### Elastic constant C12 and maximum zone-centre phonon frequency without LO shift of crystals that contain cadmium

Below are the elastic constant C12 and maximum zone-centre phonon frequency without LO shift for 11 crystals that contain cadmium. I computed every value with SevenNet-l3i5 in SevenNet 0.13.0.

| crystal | structure | C12 (GPa) | max. phonon at Γ, no LO shift (cm⁻¹) |
|---|---|---|---|
| Zn3CdSe3S | R3m | 42.84 | 262 |
| CdO | rock salt | 100.79 | 240 |
| CdPbSe2 | R3m | 26.50 | 160 |
| GaInCd2O5 | P6_3/mmc | 105.37 | 545 |
| Sc2CdSnO6 | P-6m2 | 179.07 | 666 |
| Cd4Te2SeS | P4/mmm | 44.91 | 186 |
| CdPb2Te3 | P-3m1 | 32.06 | 114 |
| CdPbO3 | R32 | 110.30 | 536 |
| MgCd2Hg3S6 | P3m1 | 40.99 | 325 |
| In2CdGeO6 | R3 | 139.36 | 609 |
| ZnCdCuO3 | P3m1 | 102.08 | 526 |

Of all rows, Sc2CdSnO6 shows the highest elastic constant C12, at 179.07 GPa. The lowest elastic constant C12 belongs to CdPbSe2, at 26.50 GPa. On the whole the maximum zone-centre phonon frequency without LO shift goes up with the elastic constant C12, with some exceptions. Compare CdO and MgCd2Hg3S6. The elastic constant C12 of CdO is higher (100.79 GPa against 40.99 GPa), and still its maximum zone-centre phonon frequency without LO shift is lower (240 cm⁻¹ against 325 cm⁻¹). Similar elastic constant C12, different maximum zone-centre phonon frequency without LO shift: CdO has 100.79 GPa and 240 cm⁻¹, ZnCdCuO3 has 102.08 GPa and 526 cm⁻¹. Averaged over the 6 crystals that contain oxygen, the elastic constant C12 is 122.83 GPa. For the rest it is 37.46 GPa.